Listed here are 7 films that contain sulfur together with their ionisation energy, minimum direct gap and electron affinity, each obtained from a PBEsol+D3(BJ) calculation in SIESTA 5.4.2. The crystal structures had been relaxed with PBEsol before these calculations.

```json
[
  {"crystal": "ZnSiCS(11-20)", "crystal structure": "R3m", "film": "9.9 Å", "ionisation energy (eV)": 4.875, "minimum direct gap (eV)": 1.17, "electron affinity (eV)": 3.9},
  {"crystal": "Cd2SeS(010)", "crystal structure": "Pmc2_1", "film": "7.3 Å", "ionisation energy (eV)": 5.660, "minimum direct gap (eV)": 1.50, "electron affinity (eV)": 4.2},
  {"crystal": "Ag2GeS3(100)", "crystal structure": "Cmc2_1", "film": "11.7 Å", "ionisation energy (eV)": 5.625, "minimum direct gap (eV)": 1.16, "electron affinity (eV)": 4.5},
  {"crystal": "KCuS2(100)", "crystal structure": "Cmcm", "film": "13.5 Å", "ionisation energy (eV)": 4.554, "minimum direct gap (eV)": 0.31, "electron affinity (eV)": 4.4},
  {"crystal": "Zn4HgS5(11-20)", "crystal structure": "R3m", "film": "5.8 Å", "ionisation energy (eV)": 5.968, "minimum direct gap (eV)": 2.30, "electron affinity (eV)": 3.7},
  {"crystal": "Zn3Hg3Se4S2(100)", "crystal structure": "–", "film": "11 Å, S at the surface", "ionisation energy (eV)": 5.529, "minimum direct gap (eV)": 1.17, "electron affinity (eV)": 4.4},
  {"crystal": "MgS(110)", "crystal structure": "rock salt", "film": "9.2 Å", "ionisation energy (eV)": 4.694, "minimum direct gap (eV)": 1.36, "electron affinity (eV)": 3.3}
]
```

- Ag2GeS3(100) shows the largest electron affinity in the table (4.5 eV), while the smallest belongs to MgS(110) (3.3 eV).
- As a rule, though with some exceptions, the crystals with the larger electron affinities have the smaller minimum direct gaps.
- Cd2SeS(010) goes against this trend. Its electron affinity is larger than that of ZnSiCS(11-20), 4.2 eV against 3.9 eV. Yet its minimum direct gap is larger, 1.50 eV against 1.17 eV.